### Mean nearest-neighbour distance, longitudinal speed of sound, bulk modulus and elastic constant C33 for crystals that contain platinum

The table lists mean nearest-neighbour distance, longitudinal speed of sound, bulk modulus and elastic constant C33 for 9 crystals that contain platinum, calculated with SevenNet-0 in SevenNet.

```
crystal,structure,mean nearest-neighbour distance (Å),longitudinal speed of sound (km/s),bulk modulus (GPa),C33 (GPa)
Co2Cu4PtRu,P4mm,2.52,4.443,168,183
NiPt2W,P4/mmm,2.73,4.468,257,358
YFeNiPt3,P-6m2,2.66,4.047,149,290
CoCuPtRu,P4mm,2.55,4.641,221,257
NbPt6Mo,P-6m2,2.78,4.152,241,322
NiCu2Pt,P3m1,2.55,4.450,173,257
Fe2Co3Ni2Pt7,P4mm,2.63,4.324,208,268
CuPtO2,R-3m,1.95,4.514,153,635
PtPb2,P31m,2.86,1.855,32,31
```

A higher longitudinal speed of sound tends to go with a smaller mean nearest-neighbour distance. NiPt2W and Co2Cu4PtRu break the pattern. The longitudinal speed of sound of NiPt2W is higher (4.468 km/s against 4.443 km/s), but its mean nearest-neighbour distance is larger (2.73 Å against 2.52 Å). The 4 entries that contain copper average 4.512 km/s in longitudinal speed of sound, against 3.769 km/s for all other entries.